Table of volume per atom and shear modulus for crystals of space group Fm-3m

Calculated data: volume per atom and shear modulus of 11 crystals of space group Fm-3m. Method: PET-OMAD-S. Program: UPET.

| crystal | volume per atom (Å³) | shear modulus (GPa) |
|---|---|---|
| SrYPb6 | 28.92 | 17.1 |
| LiMg3 | 21.25 | 15.2 |
| Sr2CuWS6 | 20.64 | 10.3 |
| Li6MgCl8 | 17.56 | 18.5 |
| KW3 | 17.14 | 37.2 |
| WMoO6 | 13.71 | 118.9 |
| V3Mo | 13.47 | 25.1 |
| Ba2TiSnO6 | 13.29 | 98.8 |
| K2MgZnF6 | 13.02 | 39.8 |
| CuW2O6 | 12.51 | 92.2 |
| K2TaAsO6 | 11.53 | 134.0 |

Shear modulus ranges from 10.3 GPa for Sr2CuWS6 to 134.0 GPa for K2TaAsO6. A higher shear modulus mostly goes with a smaller volume per atom in this table. WMoO6 goes against this: its shear modulus is higher than that of K2MgZnF6 (118.9 GPa against 39.8 GPa), yet its volume per atom is larger (13.71 Å³ against 13.02 Å³). Crystals that contain oxygen number 4. On average their shear modulus is 111.0 GPa. For the remaining crystals it is 23.3 GPa. Some of these crystals exist only on paper. Calculations of this kind cannot tell which ones can be made.